The table below lists the band gaps of 10 crystals that contain silicon, as calculated with PBE+D3(BJ) in Quantum ESPRESSO. The geometries were not optimised in this step, having previously been relaxed with PBE. The mean atomic mass given in the table is not a result of the calculations but follows directly from the formula.

```
crystal         structure  mean atomic mass (u)  band gap (eV)
Si2CO6                 C2                  18.2          6.005
SiO2               rutile                  20.0          5.082
Si3GeO8                C2                  23.7          4.689
Si5GeC6              P3m1                  23.8          1.771
Li2Al2SiGe3O12         P1                  25.3          3.644
SiGeO4            P-42_1m                  27.5          2.673
ZnSiN2             Pna2_1                  30.4          3.216
Si3PbC4              P3m1                  42.4          0.258
Lu2Si2O7             C2/m                  47.1          4.902
BaAl2SiPb            P3m1                  85.3          0.000
```

Within this set, the largest band gap belongs to Si2CO6 (6.005 eV), while the smallest band gap is found for BaAl2SiPb (0.000 eV). As a rule, though with some exceptions, the crystals with a higher mean atomic mass are those with a smaller band gap. Lu2Si2O7 departs from this trend. Its mean atomic mass is higher than that of Si5GeC6 (47.1 u against 23.8 u), yet its band gap is larger (4.902 eV against 1.771 eV). A mean band gap of 4.499 eV is found for the 6 crystals that contain oxygen, as against 1.311 eV for the rest of the table. Although the mean atomic mass of Si3GeO8 (23.7 u) is close to that of Si5GeC6 (23.8 u), their band gap differs markedly: 4.689 eV against 1.771 eV.